# Crystals of space group R3m that contain ruthenium, formation energy and mean nearest-neighbour distance from calculation

This table gives formation energy and mean nearest-neighbour distance for 14 crystals of space group R3m that contain ruthenium, all values calculated with r2SCAN in the unnamed plane-wave code.

<table>
<tr><th>crystal</th><th>formation energy (eV/atom)</th><th>mean nearest-neighbour distance (Å)</th></tr>
<tr><td>Co3Ni3Ru</td><td>0.1005</td><td>2.47</td></tr>
<tr><td>RuWN</td><td>0.0473</td><td>2.15</td></tr>
<tr><td>Nb3AlRu8</td><td>-0.0280</td><td>2.65</td></tr>
<tr><td>Ta3AlRu8</td><td>-0.0287</td><td>2.65</td></tr>
<tr><td>Ti3AlRu8</td><td>-0.1237</td><td>2.65</td></tr>
<tr><td>FeNiRu2Si8</td><td>-0.2715</td><td>2.34</td></tr>
<tr><td>CoNiPdRuSi8</td><td>-0.3245</td><td>2.35</td></tr>
<tr><td>CoNiRu2Si8</td><td>-0.3469</td><td>2.34</td></tr>
<tr><td>NiPtRu2Si8</td><td>-0.3473</td><td>2.39</td></tr>
<tr><td>NiIrRu2Si8</td><td>-0.3623</td><td>2.39</td></tr>
<tr><td>Sc3HfRu8</td><td>-0.3810</td><td>2.72</td></tr>
<tr><td>NbRuCN</td><td>-0.3951</td><td>2.07</td></tr>
<tr><td>V2Ru3Ge2</td><td>-0.4096</td><td>2.48</td></tr>
<tr><td>ZrRuSiN</td><td>-0.5339</td><td>2.21</td></tr>
</table>

Here formation energy gives no clear indication of mean nearest-neighbour distance.